## Computed band gaps of crystals that contain titanium

For 6 crystals that contain titanium I calculated the band gaps with BLYP, running the calculations in SIESTA. The results are in the table that follows. Before these calculations, I relaxed the crystal structures with PBEsol. The mean atomic mass is given by the formula and does not depend on the calculations.

| crystal | structure | band gap (eV) | mean atomic mass (u) |
|---|---|---|---|
| BaTiAl2O6 | P4/mmm | 0.44 | 34 |
| TiGe2 | Fddd | 0.00 | 64 |
| ZrTiPb2O6 | Amm2 | 2.32 | 65 |
| Ti2FeRuO6 | R3 | 0.62 | 35 |
| Ti4CoIr7 | C2/m | 0.00 | 133 |
| Ti4Ni5SiGe2 | C2 | 0.00 | 55 |

A similar mean atomic mass does not guarantee a similar band gap. TiGe2 has 64 u and ZrTiPb2O6 has 65 u, but their band gaps are 0.00 eV and 2.32 eV. In this table I see no clear relation between the mean atomic mass and the band gap. The mean band gap is 1.13 eV for the 3 crystals that contain oxygen and 0.00 eV for all other crystals here.

I should add that such calculations leave open whether each of these crystals can be made. Some of them exist only on paper.